For 15 crystals that contain tin, the Poisson's ratio, elastic constant C11 and longitudinal speed of sound given below were calculated with optB88-vdW, using CP2K 2026.2.

| crystal | structure | Poisson's ratio | C11 (GPa) | longitudinal speed of sound (km/s) |
|---|---|---|---|---|
| CaSnO3 | cubic perovskite | 0.25 | 278.63 | 7.05 |
| MgSnO3 | cubic perovskite | 0.28 | 276.43 | 7.05 |
| SrSnO3 | cubic perovskite | 0.23 | 265.75 | 6.51 |
| GeSnN2 | R-3m | 0.27 | 253.71 | 5.78 |
| SnPbO3 | cubic perovskite | 0.25 | 241.03 | 5.28 |
| BaSnO3 | cubic perovskite | 0.19 | 228.80 | 5.93 |
| SnC | zinc blende | 0.19 | 190.74 | 5.97 |
| HfPdSn | half-Heusler | 0.30 | 178.51 | 4.33 |
| ZrPdSn | half-Heusler | 0.30 | 174.15 | 4.84 |
| TiPdSn | half-Heusler | 0.33 | 159.31 | 4.81 |
| LuPd2Sn | Heusler | 0.38 | 138.00 | 3.82 |
| SiSn | zinc blende | 0.21 | 89.25 | 4.88 |
| GeSn2Te2Se | P-3m1 | 0.22 | 80.36 | 3.76 |
| SnPbTeS | P4/mmm | 0.25 | 75.81 | 3.48 |
| Cs2SnI6 | Fm-3m | 0.30 | 18.01 | 2.16 |

A higher elastic constant C11 tends to accompany a higher longitudinal speed of sound, though not in every case. HfPdSn departs from this tendency: its elastic constant C11 is higher than that of SiSn (178.51 GPa against 89.25 GPa), yet its longitudinal speed of sound is lower (4.33 km/s against 4.88 km/s). Of the crystals listed, CaSnO3 has the highest elastic constant C11 (278.63 GPa) and Cs2SnI6 the lowest (18.01 GPa).